Computed distance to the site's neighbours, change in volume per atom and density of states near the Fermi level across point defects in crystals that contain germanium

For 7 point defects in crystals that contain germanium, the distance to the site's neighbours, change in volume per atom and density of states near the Fermi level were calculated with PBE using GPAW. The results are given below.

| crystal | crystal structure | defect | mean distance to neighbours (Å) | change in volume (%) | DOS within 0.4 eV of the Fermi level (states/eV per atom) |
|---|---|---|---|---|---|
| Si3Ge4Sn | P3m1 | Bi-doped, cell of 32 atoms | 2.721 | 0.94 | 0.15 |
| Nb5Ge3 | I4/mcm | 16.7% Bi | 2.832 | 4.42 | 0.53 |
| Si2Ge2C | R3m | Sb-doped, cell of 30 atoms | 2.579 | 1.82 | 0.19 |
| SiGe2Sn | Pm | 8.33% As | 2.597 | 0.72 | 0.15 |
| MnNiGe | P6_3/mmc | 16.7% Au | 2.721 | 5.23 | 0.67 |
| GeSn | zinc blende | 12.5% In | 2.652 | -0.18 | 0.19 |
| Si2GeC | R3m | Sb-doped, cell of 28 atoms | 2.575 | 0.85 | 0.24 |

As a rule, though with exceptions, the crystals with a larger change in volume per atom also have a higher density of states near the Fermi level. The tendency does not hold for Bi-doped Si3Ge4Sn and GeSn with 12.5% In. The change in volume per atom of Bi-doped Si3Ge4Sn is larger, 0.94 % against -0.18 %, but its density of states near the Fermi level, 0.15 states/eV per atom, is lower than that of GeSn with 12.5% In, 0.19 states/eV per atom. The mean change in volume per atom is 0.49 % among the 3 crystals that contain tin and 3.08 % among the others. The largest change in volume per atom in the table belongs to MnNiGe with 16.7% Au, at 5.23 %. The smallest change in volume per atom belongs to GeSn with 12.5% In, at -0.18 %.